**Calculated density of states near the Fermi level and Fermi velocity for crystals of two elements**

Below are 12 crystals of two elements. Their density of states near the Fermi level and Fermi velocity come from revTPSS calculations carried out in VASP 6.6.1. The structures used here had first been relaxed with PBEsol.

| crystal | structure | DOS within 0.2 eV of the Fermi level (states/eV per atom) | mean Fermi velocity (×10⁵ m/s) |
|---|---|---|---|
| SiGe | I-4m2 | 0.36 | 13.31 |
| Al3Ru | R-3m | 0.44 | 7.72 |
| Al3Co | R-3m | 0.46 | 5.50 |
| CoCu | P3m1 | 0.49 | 5.10 |
| NiCu3 | R-3m | 0.51 | 5.52 |
| SiSn | rock salt | 0.52 | 13.12 |
| AgMo | Cmmm | 0.67 | 5.67 |
| TiMo3 | R-3m | 0.78 | 5.41 |
| AgMo | Pmma | 0.81 | 3.89 |
| FeNi | R-3m | 0.83 | 3.70 |
| Ti3Al | I4/mmm | 1.01 | 2.15 |
| PtRu3 | Imm2 | 1.06 | 3.96 |

Crystals with a higher density of states near the Fermi level mostly have a lower Fermi velocity. The tendency does not hold for SiSn and Al3Co. Although SiSn has the higher density of states near the Fermi level, 0.52 states/eV per atom compared with 0.46 states/eV per atom, its Fermi velocity of 13.12 ×10⁵ m/s is higher than the 5.50 ×10⁵ m/s of Al3Co. AgMo (Cmmm) and CoCu form a further exception: AgMo (Cmmm) has the higher density of states near the Fermi level (0.67 states/eV per atom against 0.49 states/eV per atom), yet its Fermi velocity of 5.67 ×10⁵ m/s is higher than the 5.10 ×10⁵ m/s of CoCu.